We calculated the electron affinity and band gap of 8 films that contain selenium with HSE06@PBE, using GPAW 26.7.0. The table shows the results. Before these calculations, the structures were relaxed with a different method, r2SCAN.

| crystal | crystal structure | film | electron affinity (eV) | band gap (eV) |
|---|---|---|---|---|
| MgSe(11-20) | wurtzite | 4.2 Å | 2.997 | 4.036 |
| LiGaSe2(110) | I-42d | 6.2 Å | 3.198 | 3.331 |
| Na4SeS(101) | P4/mmm | 11.5 Å | 1.566 | 3.106 |
| Na2Se(110) | antifluorite | 4.8 Å | 2.071 | 2.946 |
| Zn2CdSeS2(100) | I-4m2 | 9.9 Å | 3.767 | 2.707 |
| CdSe(110) | zinc blende | 8.8 Å | 4.165 | 2.107 |
| AlInTl2Se4(100) | I-42m | 12.0 Å | 4.828 | 1.423 |
| PbSe(001) | rock salt | 9.2 Å | 3.533 | 1.244 |

As a tendency, the electron affinity decreases as the band gap increases, so crystals with a larger band gap mostly show a smaller electron affinity. The tendency does not hold for MgSe(11-20) and Na4SeS(101). Although the band gap of MgSe(11-20) is larger (4.036 eV against 3.106 eV), its electron affinity is larger (2.997 eV against 1.566 eV). The tendency also fails for LiGaSe2(110) and Na2Se(110). Although LiGaSe2(110) has the larger band gap, 3.331 eV against 2.946 eV for Na2Se(110), its electron affinity of 3.198 eV is larger than that of Na2Se(110), which is 2.071 eV. The electron affinity ranges from 1.566 eV for Na4SeS(101) to 4.828 eV for AlInTl2Se4(100).